### Crystals of three elements and their density and formation energy

We have now calculated the density and formation energy for 11 crystals of three elements, using PBE in VASP 6.6.1, and the results are collected in the table.

| crystal | structure | density (g/cm³) | formation energy (eV/atom) |
|---|---|---|---|
| MnPtS2 | C2/m | 7.2 | -0.356 |
| Mn2Ni3Pd3 | P-4m2 | 9.4 | -0.139 |
| HfTi3O8 | Cmmm | 5.6 | -3.150 |
| Ca4AlBi | P4mm | 3.3 | -0.402 |
| PbCO4 | I4_1md | 4.8 | -0.889 |
| TiSiGe | F222 | 5.4 | -0.462 |
| ScIn3O6 | Pc | 6.4 | -2.012 |
| Ti4Al7Co | Imm2 | 4.0 | -0.410 |
| Ba3SrSb2 | Immm | 4.8 | -0.867 |
| ZrSeS | Imma | 4.4 | -1.444 |
| AlInP2 | P-4m2 | 3.6 | -0.417 |

The density is highest for Mn2Ni3Pd3 and lowest for Ca4AlBi, with values of 9.4 g/cm³ and 3.3 g/cm³. We see no clear relation between the density and the formation energy in this table. The mean density is 3.6 g/cm³ among the 3 crystals that contain aluminium and 6.0 g/cm³ among those that don't.